### Computed Poisson's ratio, density and longitudinal speed of sound for crystals of three elements

Calculations with PET-OMAD-S, carried out in UPET 0.3.1, provided the Poisson's ratio, density and longitudinal speed of sound of the 9 crystals of three elements given in the table.

| crystal | Poisson's ratio | density (g/cm³) | longitudinal speed of sound (km/s) |
|---|---|---|---|
| LuTlCu2 (Heusler) | 0.35 | 12.131 | 3.28 |
| Ga7As3N4 (R3m) | 0.32 | 5.801 | 5.22 |
| K2AuSb (Cmcm) | 0.30 | 5.048 | 2.35 |
| NbPt2Si3 (Pmc2_1) | 0.29 | 10.431 | 5.36 |
| Ta3NbC4 (Pmmm) | 0.29 | 12.944 | 6.20 |
| Sn4AsP3 (Pm-3m) | 0.28 | 6.197 | 4.58 |
| NbIr6Mo (P-6m2) | 0.28 | 19.353 | 5.46 |
| AlB3P4 (P3m1) | 0.23 | 2.842 | 9.21 |
| Li2CuP (P6_3/mmc) | 0.20 | 3.430 | 6.02 |

Of the crystals listed, LuTlCu2 has the highest Poisson's ratio (0.35) and Li2CuP the lowest Poisson's ratio (0.20). Where the Poisson's ratio is higher, the longitudinal speed of sound is mostly lower.

One deviation from the trend is found when NbPt2Si3 is compared with Sn4AsP3: with a higher Poisson's ratio (0.29 against 0.28), NbPt2Si3 nevertheless has a longitudinal speed of sound that is higher (5.36 km/s against 4.58 km/s). Ta3NbC4 and NbIr6Mo constitute a further exception. The Poisson's ratio of Ta3NbC4 (0.29) is higher than that of NbIr6Mo (0.28), but its longitudinal speed of sound (6.20 km/s) is higher than that of NbIr6Mo (5.46 km/s).